We calculated the lattice parameter c, Young's modulus and mean nearest-neighbour distance of 7 crystals of space group P4/mbm. The method was SevenNet-0, and the program was SevenNet 0.13.0. The results are in the table.

```
crystal,c (Å),Young's modulus (GPa),mean nearest-neighbour distance (Å)
Ga2Ni2Sn,2.9067,59,2.5881
Ti2WSi2,3.4392,165,2.5084
Ti2TaSi2,3.4415,189,2.5145
Ti2MoGe2,3.5051,122,2.5725
Rb2ClF,3.8299,13,2.9173
Mg2Ni2Sn,3.8544,59,2.5683
SrRuO3,4.0607,138,2.1230
```

We saw a tendency in the table. Where the mean nearest-neighbour distance was larger, the Young's modulus was mostly lower. Ti2TaSi2 went against this. Its mean nearest-neighbour distance was larger than that of SrRuO3 (2.5145 Å against 2.1230 Å). Yet its Young's modulus was higher: 189 GPa against 138 GPa. The Young's modulus was highest for Ti2TaSi2 (189 GPa) and lowest for Rb2ClF (13 GPa).